The ionisation energy, surface energy relative to the bulk and H2, band gap and electron affinity of films that contain silicon

The following data cover 6 films that contain silicon. Their ionisation energy, surface energy relative to the bulk and H2, band gap and electron affinity were calculated with r2SCAN, using VASP.

```
crystal        crystal structure              film  ionisation energy (eV)  surface energy against bulk and H2 (J/m²)  band gap (eV)  electron affinity (eV)
SiSn(001)                   Pmma  18.3 Å, H-capped                   4.363                                        0.9          0.273                     4.1
Si3Sn(100)                  P2/m  11.4 Å, H-capped                   4.578                                        0.2          0.721                     3.9
Si2Ge3Sn(100)             Pmn2_1   8.1 Å, H-capped                   4.709                                        0.2          1.394                     3.3
SiGe(010)                     Cm   7.9 Å, H-capped                   4.709                                        0.2          1.382                     3.3
Si5Sn(11-20)                P3m1   7.9 Å, H-capped                   4.826                                        0.1          1.399                     3.4
SiC(110)             zinc blende   7.7 Å, H-capped                   5.290                                        0.0          2.446                     2.8
```

Of the crystals listed, SiSn(001) has the largest electron affinity (4.1 eV) and SiC(110) the smallest electron affinity (2.8 eV). Crystals with a larger electron affinity tend to have a lower ionisation energy. Compare Si5Sn(11-20) with Si2Ge3Sn(100): the electron affinity is 3.4 eV for Si5Sn(11-20) and 3.3 eV for Si2Ge3Sn(100), so larger for Si5Sn(11-20), whereas the ionisation energy of Si5Sn(11-20), 4.826 eV, is higher than that of Si2Ge3Sn(100), 4.709 eV.